Calculations with LDA in GPAW gave the Fermi velocity and density of 16 crystals of two elements, which are collected in this table.

| crystal | mean Fermi velocity (×10⁵ m/s) | density (g/cm³) |
|---|---|---|
| YZn (rock salt) | 3.29 | 5.4 |
| AlCu2 (I4/mmm) | 10.44 | 7.2 |
| Al3Pt (Cu3Au type) | 6.81 | 7.9 |
| VZn3 (Cu3Au type) | 3.84 | 8.0 |
| GePb (R-3m) | 9.21 | 8.9 |
| GaBi (R-3m) | 11.92 | 9.4 |
| Ag3Sn (P-6m2) | 12.32 | 10.2 |
| Ni3Sb (Cu3Au type) | 2.82 | 10.3 |
| MgAu (P4/nmm) | 9.58 | 10.5 |
| TaC (R-3m) | 2.94 | 12.3 |
| Pd3Pt (Cu3Au type) | 2.92 | 15.0 |
| CuW (Cmme) | 5.71 | 15.3 |
| W3Mo (Fm-3m) | 5.25 | 17.6 |
| RuW3 (Cu3Au type) | 6.07 | 18.2 |
| TaW (Cmmm) | 7.08 | 18.8 |
| AuPt (P4/mmm) | 4.95 | 20.6 |

The Fermi velocities did not follow the densities in any clear way. No crystal in the table had a Fermi velocity above that of Ag3Sn, which was 12.32 ×10⁵ m/s, or below that of Ni3Sb, which was 2.82 ×10⁵ m/s. For Ag3Sn the density was 10.2 g/cm³ and the Fermi velocity 12.32 ×10⁵ m/s. For Ni3Sb the density was almost the same, 10.3 g/cm³, while the Fermi velocity was clearly different, 2.82 ×10⁵ m/s.